**Calculated values of maximum shift of a host atom and outward shift of the neighbours across point defects in crystals that contain nickel**

Using UPET at the PET-OMat-S level, we calculated the maximum shift of a host atom and outward shift of the neighbours of 19 point defects in crystals that contain nickel. The results are tabulated below.

```
crystal	crystal structure	defect	max. shift of a host atom (Å)	mean outward shift of neighbours (Å)
NiSnBi2O6	R3	Bi vacancy (site 2 of 2), cell of 29 atoms	0.4	0.10
Na2AlNiF7	Imma	Ni vacancy, cell of 43 atoms	0.3	0.12
NiRuSi	Pm	Si-on-Ru antisite (site 1 of 4), cell of 24 atoms	0.3	-0.01
NiPdSi2	Pmn2_1	Si vacancy (site 2 of 2), cell of 31 atoms	0.2	0.01
NiIrSi2	Pmm2	Ni-on-Si antisite (next to 2 Ir, 4 Ni and 6 Si), cell of 32 atoms	0.2	-0.01
LaNiBi	half-Heusler	Ni-on-Bi antisite, cell of 24 atoms	0.1	0.13
Fe4CoNi2Pd	Amm2	Fe-on-Pd antisite, cell of 32 atoms	0.1	-0.04
YNiBi	I-4m2	Ni-on-Bi antisite, +2% biaxial strain in the (001) plane, cell of 24 atoms	0.1	0.01
NiCO3	R-3c	O vacancy, cell of 29 atoms	0.1	-0.04
V6Ni16Si7	Fm-3m	Si vacancy (site 2 of 2), cell of 28 atoms	0.1	-0.09
Ni3Sn	Cu3Au type	Sn vacancy, cell of 31 atoms	0.1	-0.08
Fe2CoNiB4	Pm	Co vacancy, cell of 31 atoms	0.1	0.00
MnInNi2	Heusler	In-on-Mn antisite, cell of 32 atoms	0.0	0.05
Th2Ni17	P6_3/mmc	Th vacancy (20-fold site), cell of 37 atoms	0.0	-0.02
Co4NiSi10	C2/m	Ni-on-Co antisite (site 2 of 2), cell of 30 atoms	0.0	0.02
CoNiCu	I4mm	Ni-on-Co antisite, cell of 27 atoms	0.0	0.01
MnNiSb	half-Heusler	Mn-on-Ni antisite, cell of 24 atoms	0.0	0.00
CoNiSi4	R-3m	Ni-on-Co antisite, cell of 24 atoms	0.0	0.02
FeCoNi	P3m1	Ni-on-Fe antisite, +1.5% biaxial strain in the (0001) plane, cell of 27 atoms	0.0	-0.01
```

In this table, the outward shift of the neighbours and the maximum shift of a host atom show no clear relationship. Averaged over the 3 crystals that contain bismuth, the outward shift of the neighbours is 0.08 Å. The remaining crystals average 0.00 Å. The Ni-on-Bi antisite in LaNiBi tops the table for outward shift of the neighbours with 0.13 Å, while the Si vacancy in V6Ni16Si7 comes last with -0.09 Å.